We calculated the electronic permittivity and minimum direct gap of 6 crystals that contain silicon. The method was PBE+D3. The calculations ran in Quantum ESPRESSO 7.5. The crystal structures were relaxed beforehand with PBE. Note the difference between the columns. The mean atomic mass follows from the formula, not from the calculations.

| crystal | structure | electronic relative permittivity | minimum direct gap (eV) | mean atomic mass (u) |
|---|---|---|---|---|
| Si3N4 | I-43d | 4.692 | 4.2 | 20.04 |
| SiC | wurtzite | 7.056 | 4.0 | 20.05 |
| SiO2 | I4_1/amd | 3.264 | 6.5 | 20.03 |
| SiC | P3m1 | 7.059 | 2.9 | 20.05 |
| SiC | zinc blende | 6.983 | 4.5 | 20.05 |
| Si3N4 | P6_3/m | 4.269 | 4.5 | 20.04 |

No crystal in the table has a minimum direct gap above that of SiO2, which is 6.5 eV. No crystal has one below that of SiC (P3m1), which is 2.9 eV. Crystals with a higher electronic permittivity mostly have a smaller minimum direct gap. The tendency does not hold for SiC (zinc blende) and Si3N4 (I-43d). The electronic permittivity of SiC (zinc blende) is 6.983, that of Si3N4 (I-43d) is 4.692. The minimum direct gap of SiC (zinc blende) is 4.5 eV, that of Si3N4 (I-43d) is 4.2 eV, so it is larger for SiC (zinc blende).